# Data set on crystals of space group P-3m1 that contain sulfur, with static permittivity, electronic permittivity and maximum zone-centre phonon frequency without LO shift

PBE+D3(BJ) calculations in VASP gave the static permittivity, electronic permittivity and maximum zone-centre phonon frequency without LO shift listed here for 11 crystals of space group P-3m1 that contain sulfur.

```
crystal  static relative permittivity  electronic relative permittivity  max. phonon at Γ, no LO shift (cm⁻¹)
Pd3P2S8                          8.11                             7.240                                   701
Al2SeS                           8.27                             6.372                                   478
WSeS                            12.53                            12.386                                   421
MoSeS                           13.95                            13.635                                   441
PtSn2S6                         16.25                            10.751                                   358
PtSnS4                          16.60                            12.074                                   350
ZrSn2S6                         22.09                             8.632                                   355
ZrSnS4                          25.49                             8.923                                   354
ZrHf2S6                         32.89                             9.429                                   349
ZrHfS4                          34.04                             9.611                                   346
HfSeS                           36.57                            11.082                                   319
```

On the whole, a higher static permittivity went with a lower maximum zone-centre phonon frequency without LO shift in this table. MoSeS and WSeS did not fit the tendency. MoSeS had the higher static permittivity, 13.95 against 12.53, and still the higher maximum zone-centre phonon frequency without LO shift, 441 cm⁻¹ against 421 cm⁻¹. The static permittivity was almost equal for Pd3P2S8 and Al2SeS, at 8.11 and 8.27, while the maximum zone-centre phonon frequency without LO shift differed clearly, at 701 cm⁻¹ and 478 cm⁻¹.